Computed values of formation energy and volume per atom: crystals of three elements

The table lists formation energy and volume per atom for 9 crystals of three elements, calculated with PBEsol in VASP.

| crystal | formation energy (eV/atom) | volume per atom (Å³) |
|---|---|---|
| Na3Li3P2 (Pmmm) | -0.34 | 25.4 |
| Nb6AlAs (Pm-3) | -0.31 | 16.7 |
| Cu2AgSn (R-3m) | 0.08 | 15.5 |
| Co2PCl (P3m1) | -0.12 | 14.0 |
| Fe3MoGe4 (R3) | -0.13 | 13.1 |
| LiBiO3 (R3) | -1.17 | 12.6 |
| Ni2Cu3Ag (Pm) | 0.10 | 11.9 |
| TaNbO4 (I4_1md) | -2.67 | 11.7 |
| AlFeCo2 (Cmmm) | -0.33 | 11.2 |

Of all entries, Na3Li3P2 has the largest volume per atom, 25.4 Å³, and AlFeCo2 the smallest volume per atom, 11.2 Å³. Between volume per atom and formation energy there is no evident correlation here. Although Ni2Cu3Ag and TaNbO4 are close in volume per atom, at 11.9 Å³ and 11.7 Å³, they differ clearly in formation energy, at 0.10 eV/atom and -2.67 eV/atom.